**A look at band gap, electron affinity and ionisation energy in films with (110) faces**

None of the numbers below were measured. The band gap, electron affinity and ionisation energy of these 14 films with (110) faces were calculated with LDA in PySCF 2.15.1. For the geometry, an earlier relaxation with PBE was used.

| crystal | crystal structure | film | band gap (eV) | electron affinity (eV) | ionisation energy (eV) |
|---|---|---|---|---|---|
| AlP(110) | zinc blende | 5.8 Å | 0.345 | 5.6 | 5.90 |
| BP(110) | zinc blende | 8.0 Å | 0.507 | 5.3 | 5.86 |
| SnSeS(110) | Imma | 5.4 Å | 0.669 | 5.1 | 5.77 |
| CdTe(110) | zinc blende | 4.7 Å | 2.036 | 3.6 | 5.62 |
| InP(110) | zinc blende | 10.5 Å | 0.900 | 4.5 | 5.45 |
| Ga5As3P2(110) | – | 10 Å, P at the surface | 0.806 | 4.4 | 5.25 |
| BAs(110) | zinc blende | 20.4 Å | 0.361 | 4.9 | 5.23 |
| CaSe(110) | rock salt | 4.2 Å | 2.439 | 2.7 | 5.14 |
| AlInSbAs(110) | P222_1 | 13.1 Å | 0.792 | 4.3 | 5.09 |
| BSb(110) | – | 8 Å, Sb at the surface | 0.333 | 4.7 | 5.06 |
| InAs(110) | zinc blende | 8.8 Å | 0.711 | 4.3 | 5.01 |
| GaAs(110) | – | 10 Å, As at the surface | 0.779 | 4.2 | 5.01 |
| AlSb(110) | zinc blende | 17.6 Å | 0.704 | 4.3 | 5.00 |
| Ga5Sb2As3(110) | – | 10 Å, Sb at the surface | 0.272 | 4.4 | 4.62 |

- Of all the crystals here, CaSe(110) has the largest band gap (2.439 eV) and Ga5Sb2As3(110) the smallest (0.272 eV).
- There is a clear tendency here for a larger band gap to come with a smaller electron affinity.
- Compare SnSeS(110) with Ga5Sb2As3(110). SnSeS(110) has a larger band gap, 0.669 eV against 0.272 eV, and still its electron affinity, at 5.1 eV, is larger than that of Ga5Sb2As3(110), at 4.4 eV.
- The comparison of InP(110) with InAs(110) also goes against the trend. The band gap of InP(110) is larger (0.900 eV versus 0.711 eV), while its electron affinity (4.5 eV) is larger than that of InAs(110) (4.3 eV).
- Among the 3 crystals that contain boron, the mean band gap is 0.400 eV. The remaining crystals average 0.950 eV.